### Films with (001) faces that contain germanium, ionisation energy and band gap

Data: ionisation energy and band gap of 7 films with (001) faces that contain germanium, each value calculated in VASP with PBE. The geometries come from an earlier relaxation with PBEsol.

```
crystal        crystal structure              film  ionisation energy (eV)  band gap (eV)
ZrGeO4(001)               I4_1/a            10.5 Å                    7.48           3.93
Al2Ge2O7(001)               C2/c             4.6 Å                    6.60           3.31
SiGeN2O(001)                P2_1            19.2 Å                    6.48           2.82
Ge2SnO6(001)                C2/c            10.6 Å                    7.20           1.23
Ge(001)                 P4_32_12  10.5 Å, H-capped                    5.05           1.19
Si3Ge2(001)                 C2/m  10.6 Å, H-capped                    4.74           1.09
GeTe(001)              rock salt            10.7 Å                    4.63           0.50
```

Highest value of band gap: ZrGeO4(001), 3.93 eV. Lowest value: GeTe(001), 0.50 eV. The ionisation energy and the band gap tend to rise together. An exception: Ge2SnO6(001), with a higher ionisation energy than Al2Ge2O7(001) (7.20 eV against 6.60 eV), has a band gap of 1.23 eV, which is smaller than the 3.31 eV of Al2Ge2O7(001). Averaged over the 4 crystals that contain oxygen, the band gap is 2.82 eV. Averaged over the others, it is 0.93 eV.